The maximum gap near the Fermi level and maximum atomic spin moment given here for 6 nitrogen vacancies were obtained by calculation, using LDA as implemented in Quantum ESPRESSO 7.5. Structural relaxation was done beforehand with PBEsol, and the values here were calculated on those structures.

| crystal | crystal structure | defect | max. gap near the Fermi level (eV) | max. spin moment of an atom (μB) |
|---|---|---|---|---|
| LiNO3 | R-3c | N vacancy, cell of 39 atoms | 1.116 | 0.28 |
| BN | Cmc2_1 | N vacancy, +1% biaxial strain in the (11-20) plane, cell of 31 atoms | 3.523 | 0.17 |
| AlBN2 | P3m1 | N vacancy (next to 1 B), −1% biaxial strain in the (0001) plane, cell of 35 atoms | 2.729 | 0.15 |
| Al5GaN6 | P31m | N vacancy (site 3 of 3), cell of 35 atoms | 2.704 | 0.07 |
| Sr2BBrN2 | R-3m | N vacancy, cell of 23 atoms | 2.658 | 0.05 |
| Si3N4 | I-43d | N vacancy, cell of 27 atoms | 1.867 | 0.04 |

The largest maximum gap near the Fermi level in the table belongs to the N vacancy in BN, at 3.523 eV. The smallest belongs to the N vacancy in LiNO3, at 1.116 eV. The maximum atomic spin moment does not follow the maximum gap near the Fermi level in any clear way here.